The data cover 10 crystals of the CsCl type. Their density of states near the Fermi level and Fermi velocity were computed in GPAW at the r2SCAN level. Atomic positions and cells were relaxed beforehand with PBE. The mean atomic mass follows directly from the formula of each crystal.

| crystal | DOS within 0.2 eV of the Fermi level (states/eV per atom) | mean Fermi velocity (×10⁵ m/s) | mean atomic mass (u) |
|---|---|---|---|
| WMo | 0.5 | 6.5 | 139.90 |
| FePt | 1.1 | 3.7 | 125.46 |
| TiPt | 1.3 | 4.0 | 121.47 |
| VW | 0.8 | 5.7 | 117.39 |
| TiPd | 1.5 | 3.6 | 77.14 |
| TiRu | 0.2 | 7.4 | 74.47 |
| AlRu | 0.8 | 5.7 | 64.03 |
| ZnNi | 0.6 | 4.7 | 62.04 |
| FeCo | 0.3 | 7.0 | 57.39 |
| TiNi | 1.3 | 3.5 | 53.28 |

The Fermi velocity ranges from 3.5 ×10⁵ m/s for TiNi to 7.4 ×10⁵ m/s for TiRu. The Fermi velocity mostly falls as the density of states near the Fermi level rises. Crystals with a higher density of states near the Fermi level usually show a lower Fermi velocity. Against the trend, the Fermi velocity of VW is higher than that of ZnNi, at 5.7 ×10⁵ m/s against 4.7 ×10⁵ m/s. This holds although the density of states near the Fermi level of VW is higher, at 0.8 states/eV per atom against 0.6 states/eV per atom. Consider the series TiNi 3.5 ×10⁵ m/s, TiPd 3.6 ×10⁵ m/s, TiPt 4.0 ×10⁵ m/s. One element moves down its group, and the Fermi velocity rises at every step.